The table lists distance to the site's neighbours, maximum atomic spin moment and substitution energy for 8 point defects in crystals that contain palladium. All values were calculated with PBEsol in VASP.

```
crystal   crystal structure                                                              defect  mean distance to neighbours (Å)  max. spin moment of an atom (μB)  substitution energy (eV)
AuPd                   R-3m  Ni-doped, +1% biaxial strain in the (0001) plane, cell of 32 atoms                             2.79                             0.565                       0.5
Pd2Pt                 P-3m1                                          Co-doped, cell of 27 atoms                             2.71                             2.126                       0.2
Pd                      fcc                                          Co-doped, cell of 27 atoms                             2.70                             2.214                       0.2
PdIrGe               P4/nmm                                          Co-doped, cell of 24 atoms                             2.68                             0.644                      -0.3
Cs2PdI6               Fm-3m                                          Ir-doped, cell of 36 atoms                             2.67                             0.186                       0.7
NiPd                WC type                                          Co-doped, cell of 36 atoms                             2.61                             2.018                       0.0
Cs2PdBr4             P4/mmm                                          Te-doped, cell of 28 atoms                             2.50                             0.411                       2.2
Sr2PdO3                Immm                                           N-doped, cell of 30 atoms                             1.92                             0.395                       4.4
```

Crystals with a higher substitution energy mostly have a smaller maximum atomic spin moment. Compare Co-doped Pd with Co-doped PdIrGe. Co-doped Pd has the higher substitution energy, 0.2 eV against -0.3 eV, and still its maximum atomic spin moment of 2.214 μB is larger than the 0.644 μB of Co-doped PdIrGe. Co-doped Pd and Ir-doped Cs2PdI6 mark the two ends of the range in maximum atomic spin moment, with 2.214 μB and 0.186 μB. The energies assume neutral defects and atoms exchanged with the pure elements.